Listed here are 12 crystals of space group R3m together with their volume per atom, effective electron mass and density, each calculated with r2SCAN+D4 in VASP.

| crystal | volume per atom (Å³) | electron mass (mₑ) | density (g/cm³) |
|---|---|---|---|
| InBiS3 | 24.37 | 0.26 | 5.72 |
| Sb2Te2Se | 30.86 | 0.12 | 6.22 |
| B12AsP | 8.90 | 0.35 | 3.14 |
| Al2Ga3As5 | 22.56 | 0.09 | 4.69 |
| Al2Ga3N5 | 10.92 | 0.24 | 5.06 |
| Be4CdSe2S3 | 17.36 | 0.52 | 3.85 |
| GaSe | 24.77 | 0.14 | 4.98 |
| BiSbTe2S | 30.73 | 0.19 | 6.68 |
| Al2Ga3P5 | 20.13 | 0.36 | 3.45 |
| InSbSe3 | 26.50 | 0.20 | 5.93 |
| Sb2TeSe2 | 29.10 | 1.00 | 6.04 |
| Sb2TeSeS | 27.94 | 0.60 | 5.73 |

Of the crystals in the table, Sb2Te2Se has the largest volume per atom (30.86 Å³) and B12AsP the smallest (8.90 Å³). In most cases, a crystal with a larger volume per atom also has a higher density.

The tendency does not hold for Al2Ga3As5 and Al2Ga3N5. Although the volume per atom of Al2Ga3As5 is larger (22.56 Å³, compared with 10.92 Å³), its density of 4.69 g/cm³ is lower than the 5.06 g/cm³ of Al2Ga3N5. Density is the ratio of the mean atomic mass to the volume per atom. When these are given in u and Å³, the ratio times 1.6605 is the density in g/cm³. The volume per atom increases monotonically in the series Al2Ga3N5 10.92 Å³, Al2Ga3P5 20.13 Å³, Al2Ga3As5 22.56 Å³, in which one element descends through its group. The mean volume per atom is 29.03 Å³ among the 5 crystals that contain antimony and 18.43 Å³ among those that do not.